For 15 crystals that contain scandium, the maximum atomic spin moments were calculated at the PBE level in VASP 6.6.1. The results are tabulated below. Unlike the other columns, the mean atomic mass came directly from the composition.

```
crystal       structure  mean atomic mass (u)  max. spin moment of an atom (μB)
ScTa2FeO8          Imm2                 49.22                              4.01
ScCr2Si3         I4/mmm                 38.87                              0.99
Sc6Tl16Co7       I4/mmm                136.29                              1.51
LaSc2FeO6           R32                 38.07                              3.92
Sc2Fe5CoB2       P4/mbm                 44.97                              1.81
Sc3Ni4Ge4          Immm                 60.01                              0.00
Sc2ZnNi          P6_3cm                 53.50                              0.00
ScGa4Fe3Co8        R-3m                 60.18                              2.77
Sc2Zr2Ni4Si7     I4/mmm                 46.92                              0.00
Sc2HfCoGe3         Pnma                 77.89                              0.00
ScCo3Rh3Ge4       P-6m2                 74.64                              0.00
Sc2Cr5B2C2         Pbam                 35.96                              0.24
ScMn6GaGe5        P-6m2                 62.11                              2.03
Sc2Ni12P7           P-6                 48.15                              0.00
ScCrSi             Amm2                 41.68                              2.59
```

Sorting the entries by mean atomic mass did not bring any order into the maximum atomic spin moment. The mean atomic mass of Sc3Ni4Ge4 (60.01 u) was close to that of ScGa4Fe3Co8 (60.18 u), while the maximum atomic spin moment differed markedly, at 0.00 μB and 2.77 μB. Of the entries, 4 contain iron. Their mean maximum atomic spin moment was 3.13 μB, against 0.67 μB for the others. It was not determined here whether each crystal could actually be produced. Some existed only as calculated structures.